### Calculated ionisation energy, electron affinity and band gap of single layers

Calculations with Quantum ESPRESSO 7.5 at the PBE+D3 level have now been completed for 9 single layers, and the table gives their ionisation energy, electron affinity and band gap. As input, the calculations used structures previously relaxed with PBE.

\begin{tabular}{lrrr}
\hline
crystal & ionisation energy (eV) & electron affinity (eV) & band gap (eV) \\
\hline
ZnCdBr4 & 7.1 & 3.9 & 3.28 \\
SrBi2O4 & 4.7 & 1.9 & 2.79 \\
ZnHgCl4 & 7.4 & 5.0 & 2.42 \\
CdHgBr4 & 7.1 & 4.9 & 2.14 \\
As2SeS2 & 5.7 & 3.7 & 1.98 \\
Bi2SeS2 & 5.1 & 3.8 & 1.28 \\
MgSbSe3 & 6.0 & 4.9 & 1.12 \\
BiSbTe3 & 5.2 & 4.4 & 0.77 \\
GeSnSe4 & 5.8 & 5.6 & 0.27 \\
\hline
\end{tabular}

At 7.4 eV, the ionisation energy of ZnHgCl4 is the highest in the set, while SrBi2O4 comes lowest with 4.7 eV. Where the electron affinity is larger, the ionisation energy is usually higher too. Against this trend, GeSnSe4 has a larger electron affinity than ZnCdBr4 (5.6 eV and 3.9 eV), but its ionisation energy of 5.8 eV is lower than the 7.1 eV of ZnCdBr4. Taking the 3 crystals that contain bismuth separately, their mean ionisation energy is 5.0 eV, and that of the others 6.5 eV.